### Calculated gap between filled and empty levels and defect formation energy for oxygen vacancies

For 10 oxygen vacancies, the gap between filled and empty levels and defect formation energy were calculated with PBEsol using VASP. The values are given below.

<table>
<tr><th>crystal</th><th>crystal structure</th><th>defect</th><th>gap between filled and empty levels (eV)</th><th>defect formation energy (eV)</th></tr>
<tr><td>ZnSiO3</td><td>R32</td><td>O vacancy (4-fold site), cell of 39 atoms</td><td>2.77</td><td>4.20</td></tr>
<tr><td>MgAlGaO4</td><td>Imma</td><td>O vacancy (next to 2 Al, 1 Ga and 1 Mg), cell of 27 atoms</td><td>2.25</td><td>6.14</td></tr>
<tr><td>BiSbO4</td><td>C2/c</td><td>O vacancy (3-fold site), cell of 35 atoms</td><td>1.85</td><td>2.99</td></tr>
<tr><td>Mg3ZnO4</td><td>Pmm2</td><td>O vacancy (site 1 of 4), +0.75% biaxial strain in the (010) plane, cell of 31 atoms</td><td>1.73</td><td>5.35</td></tr>
<tr><td>HfSnO4</td><td>I4_1md</td><td>O vacancy (next to 2 Hf and 1 Sn), cell of 23 atoms</td><td>1.69</td><td>4.49</td></tr>
<tr><td>YGaO3</td><td>R32</td><td>O vacancy (next to 2 Ga and 2 Y), cell of 39 atoms</td><td>1.67</td><td>5.62</td></tr>
<tr><td>MgGeO3</td><td>R32</td><td>O vacancy (next to 2 Ge and 2 Mg), cell of 39 atoms</td><td>1.47</td><td>5.37</td></tr>
<tr><td>GaInO3</td><td>R32</td><td>O vacancy (next to 2 Ga and 2 In), cell of 39 atoms</td><td>1.37</td><td>3.39</td></tr>
<tr><td>In2Ag3BiO6</td><td>C2/m</td><td>O vacancy (site 2 of 2), cell of 35 atoms</td><td>0.96</td><td>3.34</td></tr>
<tr><td>Li8CeO6</td><td>R-3</td><td>O vacancy, cell of 29 atoms</td><td>0.00</td><td>6.20</td></tr>
</table>

In terms of gap between filled and empty levels, the O vacancy in ZnSiO3 comes out on top with 2.77 eV, and the O vacancy in Li8CeO6 at the bottom with 0.00 eV. Within this table, gap between filled and empty levels cannot be predicted from defect formation energy in any evident way. Similar defect formation energy does not mean similar gap between filled and empty levels here: the O vacancy in MgAlGaO4 and the O vacancy in Li8CeO6 are at 6.14 eV and 6.20 eV in defect formation energy, but at 2.25 eV and 0.00 eV in gap between filled and empty levels. All defects are taken as neutral, with energies given relative to the pure elements as the source and sink of atoms.